The table lists the mean nearest-neighbour distance, density of states near the Fermi level and surface energy of 20 films with (10-10) faces. All values were calculated with r2SCAN in VASP.

```json
[
  {"crystal": "AlP(10-10)", "crystal structure": "NiAs type", "film": "9.3 Å", "mean nearest-neighbour distance (Å)": 2.479, "DOS within 0.2 eV of the Fermi level (states/eV per atom)": 0.2, "surface energy (J/m²)": 1.2},
  {"crystal": "Zr2TaC3(10-10)", "crystal structure": "P-3m1", "film": "5.6 Å", "mean nearest-neighbour distance (Å)": 2.110, "DOS within 0.2 eV of the Fermi level (states/eV per atom)": 0.3, "surface energy (J/m²)": 3.4},
  {"crystal": "MgGaAu2(10-10)", "crystal structure": "P6_3/mmc", "film": "11.4 Å", "mean nearest-neighbour distance (Å)": 2.639, "DOS within 0.2 eV of the Fermi level (states/eV per atom)": 0.3, "surface energy (J/m²)": 1.3},
  {"crystal": "HfAl2(10-10)", "crystal structure": "P6_3/mmc", "film": "13.5 Å", "mean nearest-neighbour distance (Å)": 2.721, "DOS within 0.2 eV of the Fermi level (states/eV per atom)": 0.4, "surface energy (J/m²)": 1.8},
  {"crystal": "PtSn(10-10)", "crystal structure": "NiAs type", "film": "10.7 Å", "mean nearest-neighbour distance (Å)": 2.710, "DOS within 0.2 eV of the Fermi level (states/eV per atom)": 0.4, "surface energy (J/m²)": 1.0},
  {"crystal": "ZrTi2N3(10-10)", "crystal structure": "P-3m1", "film": "10.6 Å", "mean nearest-neighbour distance (Å)": 2.055, "DOS within 0.2 eV of the Fermi level (states/eV per atom)": 0.5, "surface energy (J/m²)": 2.7},
  {"crystal": "PdTe(10-10)", "crystal structure": "NiAs type", "film": "10.8 Å", "mean nearest-neighbour distance (Å)": 2.759, "DOS within 0.2 eV of the Fermi level (states/eV per atom)": 0.5, "surface energy (J/m²)": 0.5},
  {"crystal": "HfTiN2(10-10)", "crystal structure": "P-3m1", "film": "6.2 Å", "mean nearest-neighbour distance (Å)": 2.034, "DOS within 0.2 eV of the Fermi level (states/eV per atom)": 0.5, "surface energy (J/m²)": 2.7},
  {"crystal": "TiMoN2(10-10)", "crystal structure": "P-3m1", "film": "4.9 Å", "mean nearest-neighbour distance (Å)": 2.037, "DOS within 0.2 eV of the Fermi level (states/eV per atom)": 0.5, "surface energy (J/m²)": 2.0},
  {"crystal": "NiCuSb2(10-10)", "crystal structure": "P-3m1", "film": "7.0 Å", "mean nearest-neighbour distance (Å)": 2.507, "DOS within 0.2 eV of the Fermi level (states/eV per atom)": 0.5, "surface energy (J/m²)": 0.7},
  {"crystal": "HfAlNi(10-10)", "crystal structure": "P-62m", "film": "5.9 Å", "mean nearest-neighbour distance (Å)": 2.509, "DOS within 0.2 eV of the Fermi level (states/eV per atom)": 0.8, "surface energy (J/m²)": 2.5},
  {"crystal": "RhPb(10-10)", "crystal structure": "P6/mmm", "film": "6.5 Å", "mean nearest-neighbour distance (Å)": 2.732, "DOS within 0.2 eV of the Fermi level (states/eV per atom)": 0.8, "surface energy (J/m²)": 1.2},
  {"crystal": "NbMo2(10-10)", "crystal structure": "P-3m1", "film": "7.7 Å", "mean nearest-neighbour distance (Å)": 2.579, "DOS within 0.2 eV of the Fermi level (states/eV per atom)": 0.8, "surface energy (J/m²)": 3.1},
  {"crystal": "Sc2Al(10-10)", "crystal structure": "P6_3/mmc", "film": "16.8 Å", "mean nearest-neighbour distance (Å)": 2.887, "DOS within 0.2 eV of the Fermi level (states/eV per atom)": 0.9, "surface energy (J/m²)": 1.5},
  {"crystal": "Ta5NbN6(10-10)", "crystal structure": "P-62m", "film": "4.5 Å", "mean nearest-neighbour distance (Å)": 1.999, "DOS within 0.2 eV of the Fermi level (states/eV per atom)": 1.0, "surface energy (J/m²)": 3.5},
  {"crystal": "ZrOs2(10-10)", "crystal structure": "P6_3/mmc", "film": "4.5 Å", "mean nearest-neighbour distance (Å)": 2.629, "DOS within 0.2 eV of the Fermi level (states/eV per atom)": 1.1, "surface energy (J/m²)": 2.8},
  {"crystal": "Ir(10-10)", "crystal structure": "hcp", "film": "9.4 Å", "mean nearest-neighbour distance (Å)": 2.664, "DOS within 0.2 eV of the Fermi level (states/eV per atom)": 1.1, "surface energy (J/m²)": 2.4},
  {"crystal": "YOs2(10-10)", "crystal structure": "P6_3/mmc", "film": "9.1 Å", "mean nearest-neighbour distance (Å)": 2.659, "DOS within 0.2 eV of the Fermi level (states/eV per atom)": 1.2, "surface energy (J/m²)": 2.3},
  {"crystal": "Mg2Sc(10-10)", "crystal structure": "P6_3/mmc", "film": "5.5 Å", "mean nearest-neighbour distance (Å)": 3.114, "DOS within 0.2 eV of the Fermi level (states/eV per atom)": 1.3, "surface energy (J/m²)": 0.9},
  {"crystal": "Sr(10-10)", "crystal structure": "hcp", "film": "3.6 Å", "mean nearest-neighbour distance (Å)": 4.236, "DOS within 0.2 eV of the Fermi level (states/eV per atom)": 1.5, "surface energy (J/m²)": 0.4}
]
```

Ta5NbN6(10-10) has the highest surface energy in the table, 3.5 J/m². Sr(10-10) has the lowest, 0.4 J/m². Crystals with a higher surface energy mostly have a smaller mean nearest-neighbour distance.

HfAl2(10-10) and NiCuSb2(10-10) go against this trend. HfAl2(10-10) has the higher surface energy of the two, 1.8 J/m² against 0.7 J/m². Yet its mean nearest-neighbour distance is larger: 2.721 Å against 2.507 Å. Among these crystals, 3 contain zirconium. Their mean surface energy is 3.0 J/m². For the rest it is 1.7 J/m².